For 10 point defects in crystals that contain zirconium, distance to the site's neighbours and change in volume per atom were calculated with PET-MAD-S 1.6 using UPET. The results are given below.

\begin{tabular}{lrrrr}
\hline
crystal & crystal structure & defect & mean distance to neighbours (Å) & change in volume (\%) \\
\hline
ZrTaC2 & R-3m & Hf-doped, cell of 28 atoms & 2.3008 & 0.8 \\
Zr4HfC2N3 & R3m & F-doped, cell of 30 atoms & 2.4863 & 0.3 \\
ZrTi3Nb2N6 & P4/mmm & 4.17\% C & 2.1178 & 0.2 \\
Zr2HfTiSi4 & Pm & Sc-doped, cell of 32 atoms & 2.7338 & 0.0 \\
Zr3Ta3Al2C4 & P-3m1 & 8.33\% N & 2.2675 & -0.2 \\
ZrHf3Se8 & P-4m2 & 6.25\% Cl & 2.7232 & -0.6 \\
ZrPt3Si4 & Pm & Ta-doped, −3\% biaxial strain in the (001) plane, cell of 32 atoms & 2.7261 & -0.7 \\
ZrTa2C3 & Pmmn & 16.7\% N & 2.3150 & -0.8 \\
ZrHfSbAs & P6\_3mc & Ti-doped, cell of 32 atoms & 2.7538 & -0.9 \\
ZrHfGe2S8 & P422 & 6.25\% N & 1.8637 & -1.9 \\
\hline
\end{tabular}

Within this set, distance to the site's neighbours does not follow change in volume per atom in any clear way.